Table of mean nearest-neighbour distance and surface energy for films with (11-20) faces

The following table gives the mean nearest-neighbour distance and surface energy of 13 films with (11-20) faces. The values are results of MACE-MPA-0+D3(BJ) calculations carried out in MACE 0.3.16.

```
crystal	crystal structure	film	mean nearest-neighbour distance (Å)	surface energy (J/m²)
GaAlN2(11-20)	P3m1	9.4 Å	1.87	2.224
YScInN3(11-20)	P3m1	6.6 Å	2.15	2.136
MgTiO3(11-20)	R3c	7.6 Å	1.89	1.694
ScInO3(11-20)	R3c	5.4 Å	2.05	1.605
Li2NbSbO6(11-20)	R-3	5.1 Å	1.92	1.121
Al2GaAsP2(11-20)	P3m1	5.9 Å	2.34	0.980
AlGaInAs3(11-20)	P3m1	4.1 Å	2.46	0.696
Ga2InSbAs2(11-20)	P3m1	6.4 Å	2.51	0.663
GaAlSb2(11-20)	R3m	4.4 Å	2.64	0.626
MgZnSe2(11-20)	P3m1	6.1 Å	2.45	0.559
MgCdSeS(11-20)	P3m1	8.3 Å	2.47	0.540
MgCdSe2(11-20)	R3m	8.5 Å	2.55	0.533
InSb(11-20)	wurtzite	4.7 Å	2.81	0.496
```

The surface energy and the mean nearest-neighbour distance broadly run against each other: crystals whose surface energy is higher mostly have a smaller mean nearest-neighbour distance. YScInN3(11-20) and Li2NbSbO6(11-20) do not fit the pattern. With 2.136 J/m², YScInN3(11-20) has a higher surface energy than Li2NbSbO6(11-20) with 1.121 J/m², yet the mean nearest-neighbour distance of YScInN3(11-20) (2.15 Å) is larger than that of Li2NbSbO6(11-20) (1.92 Å). The surface energy ranges from 0.496 J/m² for InSb(11-20) to 2.224 J/m² for GaAlN2(11-20). The 3 crystals that contain selenium have a mean surface energy of 0.544 J/m², the remainder one of 1.224 J/m².